**How crystals that contain caesium compare in band gap and effective hole mass**

For 8 crystals that contain caesium, we calculated the band gap and effective hole mass. The calculations used r2SCAN and were carried out in VASP. These calculations start from structures relaxed with PBEsol.

```
crystal,structure,band gap (eV),hole mass (mₑ)
Cs2Au2I5Cl,I4mm,0.4,0.15
Cs3Bi7Se12,Cm,0.9,0.32
CsSnIBrCl,Pmmm,1.6,0.36
Cs2TiAg2Te4,P4_2/mcm,1.1,0.41
Cs2IF,P4/mbm,3.8,0.78
Cs4ClF3,Pm-3m,5.7,1.62
Cs2LiInCl6,P4/mmm,1.5,1.76
Cs2ReCl6,Fm-3m,1.8,2.67
```

The band gap is largest for Cs4ClF3 (5.7 eV) and smallest for Cs2Au2I5Cl (0.4 eV). There is a clear tendency here. The band gap is usually larger when the effective hole mass is larger. Cs2LiInCl6 and Cs2IF break the pattern. The effective hole mass of Cs2LiInCl6, 1.76 mₑ, is larger than the 0.78 mₑ of Cs2IF. Even so, its band gap is smaller: 1.5 eV against 3.8 eV.

Computing a crystal's properties does not show that it can be made. Several of these crystals exist only on paper.